Calculated ionisation energy, mean nearest-neighbour distance, electron affinity and energy above the bulk for sheets that contain selenium

The ionisation energy, mean nearest-neighbour distance, electron affinity and energy above the bulk shown here were calculated for 9 sheets that contain selenium with CP2K 2026.2 at the LDA level.

| crystal | form | ionisation energy (eV) | mean nearest-neighbour distance (Å) | electron affinity (eV) | energy above the bulk (J/m²) |
|---|---|---|---|---|---|
| MoSe2 | 4 layers | 5.025 | 2.511 | 4.150 | 0.23 |
| MnBi2Te2Se2 | single layer | 5.118 | 2.828 | 4.624 | 0.29 |
| GaSe | 4 layers | 5.207 | 2.428 | 4.083 | 0.15 |
| Ga3Te2Se | single layer | 5.258 | 2.483 | 3.793 | 0.17 |
| Bi2Te2Se | 2 layers | 5.297 | 3.029 | 4.808 | 0.27 |
| ZrSe2 | 5 layers | 5.600 | 2.657 | 5.505 | 0.26 |
| Bi2Se2S | 3 layers | 5.606 | 2.855 | 5.276 | 0.27 |
| InSe | 2 layers | 5.703 | 2.626 | 4.698 | 0.17 |
| SnSe2 | 3 layers | 5.945 | 2.696 | 5.410 | 0.21 |

SnSe2 has the highest ionisation energy in the table (5.945 eV), and MoSe2 has the lowest ionisation energy (5.025 eV). Crystals with larger electron affinities mostly have higher ionisation energies as well. MoSe2 and Ga3Te2Se go against this. MoSe2 has the larger electron affinity (4.150 eV against 3.793 eV), yet its ionisation energy, 5.025 eV, is lower than that of Ga3Te2Se, 5.258 eV. Averaged over the 3 crystals that contain tellurium, the ionisation energy is 5.224 eV. For the remaining crystals it is 5.514 eV.